Computed bulk modulus and formation energy of selected crystals that contain selenium

This table collects calculated bulk modulus and formation energy for 9 crystals that contain selenium. The calculations were carried out in the unnamed plane-wave code with r2SCAN.

```
crystal	bulk modulus (GPa)	formation energy (eV/atom)
PtSe2 (Pa-3)	123.5	-0.21
AlSe (rock salt)	68.6	-0.45
CaSn3Se3S (Pm-3m)	54.3	-0.89
Cd3SeS2 (P-3m1)	78.0	-0.71
AlInSe2 (P4/mmm)	62.3	-0.44
Sn4TeSe2S5 (Cm)	40.7	-0.42
GeSe (rock salt)	62.5	-0.14
Hg4Se3S (Cm)	51.2	-0.24
Lu4SeS3 (Pm-3m)	106.1	-2.00
```

In this table there is no clear relationship between the bulk modulus and the formation energy. The formation energy ranges from -2.00 eV/atom for Lu4SeS3 up to -0.14 eV/atom for GeSe.